Below you'll find 18 crystals of space group I-4m2 that contain selenium with their band gaps. These are calculated values. The method was PBE, run in VASP. Mean atomic mass needs no calculation here. The formula alone gives it.

```
crystal     mean atomic mass (u)  band gap (eV)
ScInTeSe                   91.59            0.0
Cd2Hg3Se5                 122.14            0.0
Cd3Hg2Se5                 113.33            0.0
CdHg2Se3                  125.08            0.0
BaPtPbSe3                 129.42            0.2
Cd3TeSe2                  103.80            0.4
Cd3Se2S                    87.87            0.6
Zn2Cd3Se5                  86.28            0.6
Cd5Se2S3                   81.62            0.8
MgZn2TeSe2                 73.43            1.2
Zn3Se2S                    64.36            1.4
Zn5Se3S2                   62.79            1.4
Zn5Se2S3                   58.10            1.5
Zn2BeSe3                   62.78            1.8
Be3TeSe2                   52.10            2.2
Zn2Be3Se5                  55.27            2.4
ZnBe2Se3                   53.39            2.6
Be3Se2S                    36.17            2.7
```

Averaged over the 5 crystals that contain beryllium, the band gap is 2.3 eV. For the rest it is 0.6 eV. Band gap and mean atomic mass mostly move in opposite directions. Where the band gap is larger, the mean atomic mass is usually lower. Against this, BaPtPbSe3 has a larger band gap than ScInTeSe (0.2 eV against 0.0 eV). Its mean atomic mass, 129.42 u, is higher than that of ScInTeSe, 91.59 u.

With PBE, calculated band gaps usually come out smaller than measured ones.